Calculations with r2SCAN+D3(BJ)-ATM in the unnamed plane-wave code give the density, volume per atom, effective electron mass and effective hole mass for the 11 crystals that contain lithium in the table below.

```
crystal     structure  density (g/cm³)  volume per atom (Å³)  electron mass (mₑ)  hole mass (mₑ)
LiNbS3            R3c              3.4                 19.15               0.724            0.81
Li2TaNbO6         R-3              6.1                 10.51               0.658            1.70
LiTaTeO6         Imma              5.1                 14.77               0.649            1.32
Na3LiH4         Pm-3m              1.4                 12.22               0.626            1.06
LiScO2       P6_3/mmc              2.8                 12.37               0.600            1.17
Li3Al2GaO6       C2/m              4.1                  8.19               0.540            1.33
LiSiNO         Pca2_1              2.8                  9.65               0.504            2.10
LiTaSe3           R3c              6.5                 21.70               0.424            0.46
LiAuO          I4/mmm              9.2                 13.17               0.390            1.73
Li2In2SeS3         C2              3.7                 23.25               0.300            0.61
LiGaSe2         I-42d              4.2                 22.94               0.277            0.49
```

Of all the crystals in the table, LiSiNO has the largest effective hole mass, 2.10 mₑ, and LiTaSe3 the smallest, 0.46 mₑ. In most of the table, the effective hole mass falls as the volume per atom rises, so that a larger volume per atom tends to come with a smaller effective hole mass.

One exception: LiTaTeO6 has a larger volume per atom than Na3LiH4 (14.77 Å³ against 12.22 Å³), while its effective hole mass is larger (1.32 mₑ against 1.06 mₑ). The mean effective hole mass is 0.52 mₑ for the 3 crystals that contain selenium and 1.40 mₑ for all the others.